A look at maximum gap near the Fermi level and maximum shift of a host atom in point defects in crystals that contain tungsten

Using VASP 6.6.1 and PBEsol, we calculated the maximum gap near the Fermi level and maximum shift of a host atom for 8 point defects in crystals that contain tungsten, and the table shows the results.

\begin{tabular}{lrrrr}
\hline
crystal & crystal structure & defect & max. gap near the Fermi level (eV) & max. shift of a host atom (Å) \\
\hline
WS2 & – & S-on-W antisite, sheet, cell of 36 atoms & 0.6 & 0.09 \\
WMoO6 & P4mm & O vacancy (next to 1 Mo), cell of 31 atoms & 0.4 & 0.44 \\
WSeS & – & S vacancy, sheet, cell of 35 atoms & 1.3 & 0.09 \\
ZnCdW2O8 & P2 & H interstitial, cell of 25 atoms & 2.7 & 0.20 \\
W3MoO12 & P4 & Mo-on-W antisite (site 3 of 3), cell of 32 atoms & 0.7 & 0.02 \\
WO3 & ReO3 type & O interstitial, cell of 33 atoms & 0.5 & 0.01 \\
WTeSe & – & W-on-Te antisite, sheet, cell of 36 atoms & 0.8 & 0.18 \\
Rb2WO4 & C2/m & O vacancy (site 1 of 3), cell of 27 atoms & 2.4 & 0.35 \\
\hline
\end{tabular}

Knowing the maximum gap near the Fermi level of a crystal here tells you little about its maximum shift of a host atom. No crystal in the table exceeds the maximum shift of a host atom of the O vacancy in WMoO6, at 0.44 Å, and none falls below that of the O interstitial in WO3, at 0.01 Å.